## Calculated density of states near the Fermi level and maximum atomic spin moment for films that contain germanium

Calculations with r2SCAN in VASP give the density of states near the Fermi level and maximum atomic spin moment of 9 films that contain germanium. The table collects the results. The crystal structures had been relaxed beforehand with PBEsol.

| crystal | crystal structure | film | DOS within 0.2 eV of the Fermi level (states/eV per atom) | max. spin moment of an atom (μB) |
|---|---|---|---|---|
| CrFeCoGe(110) | F-43m | 4.0 Å | 1.06 | 2.111 |
| FeGe(001) | P2_13 | 9.2 Å | 0.68 | 2.492 |
| MgMn2ZnGe2(100) | – | 8 Å, Zn at the surface | 0.57 | 3.703 |
| MnAlGe(100) | P4/nmm | 3.8 Å | 0.57 | 3.687 |
| LaFeGe3(100) | I4mm | 8.6 Å | 0.42 | 2.554 |
| Mn3Ge(0001) | P6_3/mmc | 8.2 Å | 0.73 | 3.036 |
| MnRh2Ge(110) | Heusler | 6.4 Å | 0.56 | 4.167 |
| CoPdGe(100) | P4/nmm | 7.1 Å | 0.55 | 1.749 |
| MgMnGe(100) | P4/nmm | 9.6 Å | 0.49 | 3.519 |

The maximum atomic spin moment reaches its maximum for MnRh2Ge(110) and its minimum for CoPdGe(100). The two values are 4.167 μB and 1.749 μB. Here the maximum atomic spin moment does not follow the density of states near the Fermi level in any clear way. Consider the 5 crystals that contain manganese. Their mean maximum atomic spin moment is 3.622 μB. The remaining crystals average 2.227 μB.